### On the effective hole mass and maximum zone-centre phonon frequency without LO shift of crystals that contain tellurium

In the table that follows, 15 crystals that contain tellurium are listed together with their effective hole mass and maximum zone-centre phonon frequency without LO shift. These values were not measured but calculated, with PBE in VASP.

| crystal | structure | hole mass (mₑ) | max. phonon at Γ, no LO shift (cm⁻¹) |
|---|---|---|---|
| Li8Te3O | Pm-3m | 0.632 | 477.4 |
| CdPbTeSe | Pmm2 | 0.566 | 146.1 |
| La2TeS2 | P-3m1 | 0.533 | 241.5 |
| ZnPb2Te2S | P3m1 | 0.516 | 218.1 |
| LiAlTe2 | R3m | 0.499 | 384.8 |
| Pb2TeSe | P3m1 | 0.462 | 114.0 |
| Ba4TeSe3 | Pm-3m | 0.449 | 125.7 |
| Tl2CdSnTe4 | I-42m | 0.444 | 178.1 |
| LiInTe2 | I-42d | 0.360 | 305.0 |
| Mg3Zn2CdTe6 | P3m1 | 0.340 | 273.7 |
| Mg2Cd2TeS3 | P3m1 | 0.280 | 349.6 |
| MgCd2TeSe2 | P3m1 | 0.279 | 289.4 |
| MgZn2CdTe4 | P3m1 | 0.247 | 263.3 |
| Y2Te2Se | P-6m2 | 0.222 | 245.6 |
| Cd5Te2SeS2 | I-4m2 | 0.162 | 246.8 |

The effective hole mass and the maximum zone-centre phonon frequency without LO shift did not show any clear connection here.